### Elastic constant C11, density and elastic constant C33 for a set of crystals that contain calcium

We calculated the elastic constant C11, density and elastic constant C33 of 10 crystals that contain calcium with MACE-MPA-0, using MACE 0.3.16. The results are collected in the table.

```
crystal,C11 (GPa),density (g/cm³),C33 (GPa)
CaLaPO (R-3m),96.80,4.2,101
CaCoNiP2 (I-4m2),231.74,5.2,131
BaCaTa2O6 (P4/mmm),330.33,7.8,333
BaCaCu2Se4 (P4/mmm),93.36,5.0,67
CaZnTeSe (P3m1),46.69,3.9,55
CaIn2Si2 (P4mm),43.67,3.8,38
Ca3Li3CdPb (R-3m),40.19,3.4,45
CaZnO2 (P-6m2),136.42,4.0,168
K2Ca2BiAs (P4mm),44.09,3.4,37
CaNbNO2 (P4mm),206.04,4.3,100
```

There is a tendency for the density to be higher when the elastic constant C11 is higher. One exception is CaZnO2. Its elastic constant C11 is higher than that of BaCaCu2Se4 (136.42 GPa against 93.36 GPa), and still its density, at 4.0 g/cm³, is lower than that of BaCaCu2Se4, at 5.0 g/cm³.